## Calculated mean nearest-neighbour distance, density and band gap, crystals that contain sulfur

Below are mean nearest-neighbour distance, density and band gap for 8 crystals that contain sulfur. All numbers come from our own r2SCAN calculations in the unnamed plane-wave code.

```
crystal      structure  mean nearest-neighbour distance (Å)  density (g/cm³)  band gap (eV)
Zr2S         CdI2 type                                 2.59            5.841            0.0
Li2Pd2PtSN8       C2/m                                 1.88            6.304            0.0
GaTlCu2S4        I-42m                                 2.34            5.403            0.0
Zn2In2Se3S      P4/mmm                                 2.76            6.161            0.0
Pb6Te3SeS2        Pmmm                                 3.09            7.825            0.5
HfSn3S8           R-3m                                 2.57            4.627            1.0
Mg2SnS3          P-3m1                                 2.67            3.638            1.3
W3MoS12             P4                                 2.19            4.255            1.1
```

The density and the band gap tend to move in opposite directions: a higher density usually comes with a smaller band gap. Not every pair follows the pattern. For Pb6Te3SeS2 and Zr2S, the densities are 7.825 g/cm³ and 5.841 g/cm³, so Pb6Te3SeS2 has the higher density, yet the band gaps are 0.5 eV and 0.0 eV, and the band gap of Pb6Te3SeS2 is the larger one.